# Degree of spin polarisation near the Fermi level and maximum atomic spin moment across a set of crystals of three elements

The workflow computed degree of spin polarisation near the Fermi level and maximum atomic spin moment for 13 crystals of three elements. It used PW91 as the method and FLEUR as the program. The results are collected in the following table. PBE was used for an earlier relaxation of the crystal structures. The chemical formula alone gives the mean atomic mass. It is listed for reference, not as a calculated result.

\begin{tabular}{lrrr}
\hline
crystal & degree of spin polarisation (\%) & max. spin moment of an atom (μB) & mean atomic mass (u) \\
\hline
PrLuSn6 (P4/mmm) & 72 & 2.2 & 129 \\
CeLuSn6 (P4/mmm) & 37 & 0.7 & 128 \\
Co2NiRu3 (P4/mmm) & 31 & 1.4 & 80 \\
InCoNi (P6\_3/mmc) & 47 & 0.8 & 77 \\
NaGdGa6 (P4/mmm) & 6 & 7.0 & 75 \\
HfAl3Co4 (Im-3m) & 42 & 0.3 & 62 \\
VCo2Ge (Heusler) & 70 & 1.1 & 60 \\
ZrFeP (P-62m) & 34 & 1.3 & 59 \\
Co7SiGe (P3m1) & 58 & 1.6 & 57 \\
AlCoNi (half-Heusler) & 66 & 0.7 & 48 \\
SrRuO3 (cubic perovskite) & 6 & 1.2 & 47 \\
Al3FeCo4 (Im-3m) & 91 & 2.7 & 47 \\
TiAl2Co (P3m1) & 30 & 0.5 & 40 \\
\hline
\end{tabular}

Of the crystals in the table, 8 contain cobalt. Their mean degree of spin polarisation near the Fermi level is 54 %. For the rest the mean is 31 %. No clear tendency links the maximum atomic spin moment to the degree of spin polarisation near the Fermi level in these data.